Calculations with LAK in VASP 6.6.1 gave gap between filled and empty levels and maximum atomic spin moment for 9 point defects in crystals that contain oxygen, as tabulated below. The calculations used structures previously relaxed with r2SCAN.

| crystal | crystal structure | defect | gap between filled and empty levels (eV) | max. spin moment of an atom (μB) |
|---|---|---|---|---|
| ScIn3O6 | R3 | Ca-doped, cell of 40 atoms | 0.00 | 0.076 |
| Li2TiO3 | C2/c | Li vacancy (site 2 of 2), cell of 35 atoms | 0.00 | 0.077 |
| TaVO5 | P4/nmm | Sn-doped, cell of 28 atoms | 0.00 | 0.085 |
| ZrHf2GeO8 | I-42m | F interstitial, cell of 25 atoms | 0.02 | 0.213 |
| MgZnO2 | R3m | Zn vacancy, cell of 27 atoms | 0.00 | 0.300 |
| Y2TaNbO8 | C2 | 6.25% P | 1.33 | 0.345 |
| ZrHf2TiO8 | P-42m | Hf vacancy, cell of 23 atoms | 0.00 | 0.551 |
| Na3SbO4 | P2/c | 6.25% N | 1.75 | 0.610 |
| Cd2SnO4 | spinel | Sn vacancy, cell of 27 atoms | 0.06 | 0.731 |

The Sn vacancy in Cd2SnO4 has the largest maximum atomic spin moment, 0.731 μB, and Ca-doped ScIn3O6 the smallest, 0.076 μB. Gap between filled and empty levels generally follows maximum atomic spin moment: crystals whose maximum atomic spin moment is larger mostly have a larger gap between filled and empty levels. The tendency does not hold for the Hf vacancy in ZrHf2TiO8 and the F interstitial in ZrHf2GeO8. With maximum atomic spin moment values of 0.551 μB and 0.213 μB, the gap between filled and empty levels of the Hf vacancy in ZrHf2TiO8 is smaller: 0.00 eV against 0.02 eV.